Defect formation energy and maximum gap near the Fermi level for a set of point defects in crystals that contain silver

All entries are calculated values: the defect formation energy and maximum gap near the Fermi level of 7 point defects in crystals that contain silver, computed with PBEsol using ABINIT.

```
crystal,crystal structure,defect,defect formation energy (eV),max. gap near the Fermi level (eV)
Cs2ScAgCl6,Fm-3m,"Ag-on-Cs antisite, cell of 30 atoms",4.28,3.0
Ag3AsS3,R3c,"S vacancy, cell of 27 atoms",1.43,0.8
AgBiSe2,R-3m,"Ag-on-Bi antisite, cell of 28 atoms",1.23,0.5
Li2AgAuO2,Fmmm,"Au vacancy, cell of 35 atoms",0.90,1.5
Ag2O3,Fdd2,"O vacancy (2-fold site), cell of 29 atoms",0.43,0.4
Li4AgF5,C2/m,"Li interstitial, cell of 31 atoms",0.18,2.4
KLiAgI3,Pmm2,"K-on-Ag antisite, cell of 24 atoms",-1.95,2.6
```

Neither a rising nor a falling trend of the defect formation energy with the maximum gap near the Fermi level can be identified in these data. Here the defects are neutral, and the energies are for atoms exchanged with the pure elements.